Calculated ionisation energy, minimum direct gap and electron affinity for films with (100) faces that contain germanium

I ran PBEsol calculations in GPAW for 8 films with (100) faces that contain germanium. The table gives their ionisation energy, minimum direct gap and electron affinity. The geometries come from an earlier relaxation with PBE. That is not the method behind the values here.

```
crystal,crystal structure,film,ionisation energy (eV),minimum direct gap (eV),electron affinity (eV)
SiGeO4(100),P-42_1m,8.7 Å,8.368,2.772,5.596
ZrGeO4(100),I-4m2,5.8 Å,6.411,2.632,3.912
Si5Ge(100),Imm2,"5.8 Å, H-capped",4.723,1.465,3.258
Sc2GeTe4(100),I-4m2,5.9 Å,5.073,1.266,4.172
ZnGeN2(100),Pna2_1,8.3 Å,5.597,1.181,4.491
SiGe6(100),C2/m,"16.3 Å, H-capped",4.430,0.738,3.911
Si2GeC(100),Pmn2_1,8.6 Å,4.737,0.738,4.378
GeSnO4(100),Cmmm,9.8 Å,7.775,0.510,7.264
```

The ionisation energy of SiGeO4(100) is the highest here, 8.368 eV. The ionisation energy of SiGe6(100) is the lowest, 4.430 eV. Crystals with a larger electron affinity mostly have a higher ionisation energy as well. It is a tendency, not a strict rule.

Si2GeC(100) and ZrGeO4(100) go against this. Si2GeC(100) has the larger electron affinity, 4.378 eV against 3.912 eV. Yet its ionisation energy is lower, 4.737 eV against 6.411 eV. Similar electron affinity doesn't mean similar ionisation energy here. ZrGeO4(100) and SiGe6(100) have 3.912 eV and 3.911 eV for the first, and 6.411 eV and 4.430 eV for the second.